Crystals of the Cu3Au type, calculated volume per atom and Fermi velocity

Calculated volume per atom and Fermi velocity of 8 crystals of the Cu3Au type (r2SCAN+SOC, the unnamed code).

```json
[
  {"crystal": "ThRh3", "volume per atom (Å³)": 17.25, "mean Fermi velocity (×10⁵ m/s)": 4.54},
  {"crystal": "PaIr3", "volume per atom (Å³)": 16.78, "mean Fermi velocity (×10⁵ m/s)": 6.30},
  {"crystal": "Pt3Sn", "volume per atom (Å³)": 16.28, "mean Fermi velocity (×10⁵ m/s)": 2.68},
  {"crystal": "Cu3Pd", "volume per atom (Å³)": 12.38, "mean Fermi velocity (×10⁵ m/s)": 6.72},
  {"crystal": "TaRh3", "volume per atom (Å³)": 14.42, "mean Fermi velocity (×10⁵ m/s)": 5.53},
  {"crystal": "La3In", "volume per atom (Å³)": 32.68, "mean Fermi velocity (×10⁵ m/s)": 2.91},
  {"crystal": "TaRu3", "volume per atom (Å³)": 14.51, "mean Fermi velocity (×10⁵ m/s)": 4.99},
  {"crystal": "Ti3Sn", "volume per atom (Å³)": 17.92, "mean Fermi velocity (×10⁵ m/s)": 2.12}
]
```

At 6.72 ×10⁵ m/s, the Fermi velocity of Cu3Pd is the highest Fermi velocity in the table. At 2.12 ×10⁵ m/s, that of Ti3Sn is the lowest Fermi velocity. Where the Fermi velocity is higher, the volume per atom is mostly smaller. The trend does not hold for ThRh3 and Pt3Sn. ThRh3 has the higher Fermi velocity, 4.54 ×10⁵ m/s against 2.68 ×10⁵ m/s, but its volume per atom is larger, 17.25 Å³ against 16.28 Å³.